Calculated band gap and effective electron mass for crystals of space group C2/m

Calculations with PBE in VASP give the band gap and effective electron mass of the 8 crystals of space group C2/m shown in the table. Structural relaxation was carried out separately, with PBEsol, prior to these calculations.

| crystal | band gap (eV) | electron mass (mₑ) |
|---|---|---|
| MgSiO3 | 4.6 | 0.39 |
| NaLiS2 | 1.4 | 0.55 |
| HfSiGe4N8 | 1.1 | 0.22 |
| ScIn2Cu3O6 | 1.1 | 0.59 |
| AlInCu2O4 | 1.0 | 0.53 |
| SnSiO4 | 2.2 | 0.30 |
| Mg5Zn2O7 | 2.8 | 0.31 |
| Bi4PClO4 | 0.3 | 0.17 |

Knowing the effective electron mass of a crystal in this table says little about its band gap.